Crystals of four elements: calculated densities of states near the Fermi level

Calculations with LDA in FLEUR MaX-R8.1 give the densities of states near the Fermi level listed below for 11 crystals of four elements. The crystal structures had been relaxed with PBEsol before these calculations. The mean atomic mass follows from the chemical formula alone and is not a result of the calculations.

```
crystal     structure  mean atomic mass (u)  DOS within 0.2 eV of the Fermi level (states/eV per atom)
AlGaCO           P3m1                  31.2                                                      0.082
NbCrSiC          Pmm2                  46.2                                                      0.666
SnGeSiC           R3m                  57.9                                                      0.046
AlIn2AsN2       I-4m2                  59.9                                                      0.121
NiPdSiGe           Pm                  66.5                                                      0.295
HfTaNb2N4       P-6m2                  75.2                                                      0.182
Zr2VMn4W         R-3m                  79.6                                                      0.629
CrW3CN3          P3m1                  82.2                                                      0.472
AlCuWMo         F-43m                  92.6                                                      0.557
LaInRh2Bi        I4mm                 133.7                                                      0.732
CeIn3Hg2Rh      P-4m2                 141.2                                                      1.182
```

Crystals with a higher mean atomic mass tend to have a higher density of states near the Fermi level as well. One exception concerns HfTaNb2N4 and NbCrSiC. The mean atomic mass is higher for HfTaNb2N4 (75.2 u) than for NbCrSiC (46.2 u), while the density of states near the Fermi level of HfTaNb2N4, at 0.182 states/eV per atom, is lower than that of NbCrSiC, at 0.666 states/eV per atom. The mean density of states near the Fermi level is 0.678 states/eV per atom for the 3 crystals that contain indium and 0.366 states/eV per atom for the others.